Here you find 11 crystals that contain zinc. For each of them, the elastic constant C11, bulk modulus and shear modulus were calculated with PBEsol in the unnamed code, and the table shows the results.

```
crystal,structure,C11 (GPa),bulk modulus (GPa),shear modulus (GPa)
Mg5ZnO6,P4/mmm,325.7,162.2,114
HfZn2Al,P4/mmm,200.2,115.8,76
MnZnGe,P4/nmm,178.4,120.8,53
Ta2ZnMo,Heusler,230.4,207.2,47
Zn2SeS,P4/mmm,144.0,89.9,44
MgZnO2,P3m1,198.1,130.9,43
ZnCu2SiSe4,I-4,100.6,73.9,31
Zn5CdSe2S4,P3m1,108.8,69.9,28
Ac2ZnHg,Heusler,69.9,49.3,22
Zn2CdSe3,P6_3mc,87.3,58.8,22
HfZnCu2Se4,I-4,85.0,70.4,16
```

Of all crystals in the table, Ta2ZnMo has the highest bulk modulus (207.2 GPa), and Ac2ZnHg has the lowest bulk modulus (49.3 GPa). If you compare the elastic constant C11 and the bulk modulus column, you will see that a higher elastic constant C11 mostly goes with a higher bulk modulus.

Mg5ZnO6 and Ta2ZnMo go against this tendency. The elastic constant C11 is 325.7 GPa for Mg5ZnO6 and 230.4 GPa for Ta2ZnMo, so it is higher for Mg5ZnO6, but the bulk modulus of Mg5ZnO6 is lower: 162.2 GPa compared with 207.2 GPa. Among the crystals in the table, 5 contain selenium. Their mean bulk modulus is 72.6 GPa, compared with 131.0 GPa for all others.